Crystals of space group C2/m that contain oxygen and their formation energy, minimum optical phonon frequency and longitudinal speed of sound

Each row is one of 10 crystals of space group C2/m that contain oxygen. The columns give the formation energy, minimum optical phonon frequency and longitudinal speed of sound. These were calculated in MACE 0.3.16 with MACE-MPA-0.

```
crystal     formation energy (eV/atom)  min. optical phonon at Γ (cm⁻¹)  longitudinal speed of sound (km/s)
MgCd6O7                         −1.366                             77.2                                 5.0
ThHf2O6                         −3.812                             83.0                                 5.0
MgZn2Cd2O5                      −1.544                             30.6                                 5.7
HfGa4O8                         −2.395                             93.5                                 6.0
Sr2ZrHfO6                       −3.477                             73.0                                 6.5
AlGaCu2O4                       −1.823                            103.4                                 6.5
Al2Ga2SnO8                      −2.395                            122.1                                 7.2
Y2Si2O7                         −3.395                            111.8                                 7.3
MgTiO3                          −3.056                            105.6                                 7.4
YAl3O6                          −3.212                            129.6                                 7.9
```

The minimum optical phonon frequency is highest for YAl3O6 (129.6 cm⁻¹) and lowest for MgZn2Cd2O5 (30.6 cm⁻¹). The minimum optical phonon frequency and the longitudinal speed of sound tend to rise together. A higher minimum optical phonon frequency mostly goes with a higher longitudinal speed of sound. ThHf2O6 is an exception. Its minimum optical phonon frequency is higher than that of Sr2ZrHfO6 (83.0 cm⁻¹ against 73.0 cm⁻¹). But its longitudinal speed of sound is lower: 5.0 km/s against 6.5 km/s. Split the table into the 3 crystals that contain aluminium and the rest. The mean minimum optical phonon frequency is 118.4 cm⁻¹ for the first group and 82.1 cm⁻¹ for the second.